The table below lists the density and volume per atom of 8 crystals that contain indium, calculated with CHGNet 0.3.0 in the chgnet package. The mean atomic mass in the table is not a result of the calculations but follows directly from the formula.

```
crystal      structure  density (g/cm³)  volume per atom (Å³)  mean atomic mass (u)
NbInO4            Cmmm              5.9                12.850                  45.3
In4As3P          P-43m              5.1                28.846                  89.4
InB3As4          P-43m              5.4                17.276                  55.9
LiCr2InF8         I422              4.2                12.440                  31.5
InN               Pa-3              7.1                15.113                  64.4
Ga3In2N5          R-3m              7.7                11.015                  50.9
In3Pd8Sn         P-6m2             10.7                17.072                 109.5
Sc2Al3In2N7        R3m              5.6                10.625                  35.6
```

Of all entries, In4As3P has the largest volume per atom, at 28.846 Å³, while Sc2Al3In2N7 has the smallest volume per atom, at 10.625 Å³. On the whole, volume per atom increases along with mean atomic mass: where the mean atomic mass is higher, the volume per atom is usually larger too. A counterexample is given by InN and InB3As4. Although InN has the higher mean atomic mass (64.4 u against 55.9 u), a smaller volume per atom is obtained for it (15.113 Å³ against 17.276 Å³). The 3 crystals that contain nitrogen have a mean volume per atom of 12.251 Å³. For the remaining crystals it is 17.697 Å³.